8 crystals of three elements were calculated with LDA+SOC in GPAW 26.7.0. The table gives their effective hole mass and band gap. The calculations used structures previously relaxed with PBE+D3(BJ). The mean atomic mass is not a calculated result. It follows from the formula.

| crystal | structure | mean atomic mass (u) | hole mass (mₑ) | band gap (eV) |
|---|---|---|---|---|
| LaScTe3 | P3m1 | 113.3 | 0.747 | 0.65 |
| HfSnS4 | P-3m1 | 70.9 | 0.715 | 0.71 |
| WMoS4 | P-6m2 | 68.0 | 0.671 | 0.68 |
| LaInTe3 | P3m1 | 127.3 | 0.456 | 0.34 |
| ZnSnS2 | Cm | 62.1 | 0.324 | 0.92 |
| MgSnS2 | I4mm | 51.8 | 0.321 | 1.09 |
| Al2TeSe | R3m | 65.1 | 0.291 | 0.63 |
| GaInS2 | P-6m2 | 62.2 | 0.279 | 0.77 |

LaScTe3 has the largest effective hole mass in the table, 0.747 mₑ, and GaInS2 the smallest, 0.279 mₑ. The mean atomic mass and the effective hole mass tend to increase together across the table. LaInTe3 and HfSnS4 go against this: LaInTe3 has the higher mean atomic mass (127.3 u against 70.9 u), yet its effective hole mass is smaller, 0.456 mₑ against 0.715 mₑ. Another case is Al2TeSe against ZnSnS2. The mean atomic mass is 65.1 u for Al2TeSe and 62.1 u for ZnSnS2, so Al2TeSe has the higher mean atomic mass. Its effective hole mass, however, is smaller, at 0.291 mₑ compared with 0.324 mₑ for ZnSnS2.